Listed below are 18 crystals of space group C2/m with their formation energy, density and mean nearest-neighbour distance. These are calculated values, obtained with r2SCAN in VASP.

```
crystal	formation energy (eV/atom)	density (g/cm³)	mean nearest-neighbour distance (Å)
TiO2	-3.3674	3.699	1.86
LaZrAl8	-0.2246	3.778	2.67
CaNb2O6	-3.1651	4.301	1.92
Co2As2O7	-1.3091	4.887	1.77
CoNi4Si10	-0.3899	4.977	2.30
HfTi3O8	-3.4784	5.701	1.97
Ge4Te2SeS	-0.0465	5.773	2.81
Cd2GeSn2O8	-1.5729	6.173	1.99
TaFeO4	-2.5006	6.489	1.91
ZrPtSn2Te8	-0.3818	6.563	2.81
GaIn2Te3	-0.3268	6.569	3.03
Y4Hf2TiSnO14	-3.6171	6.610	2.08
TiMo	0.0868	7.372	2.60
BaBiO3	-2.0341	7.867	2.27
LuYO3	-3.8469	7.868	2.23
Au2As3	-0.0623	9.135	2.44
Hf2SiGe	-0.4700	10.520	2.70
NbW2Mo3	-0.0550	12.861	2.74
```

There is a general tendency for the mean nearest-neighbour distance to be larger where the formation energy is higher. An exception can be seen in Co2As2O7, whose formation energy (-1.3091 eV/atom) is higher than that of LuYO3 (-3.8469 eV/atom), while its mean nearest-neighbour distance (1.77 Å) is smaller than that of LuYO3 (2.23 Å). The mean nearest-neighbour distance ranges from 1.77 Å for Co2As2O7 to 3.03 Å for GaIn2Te3.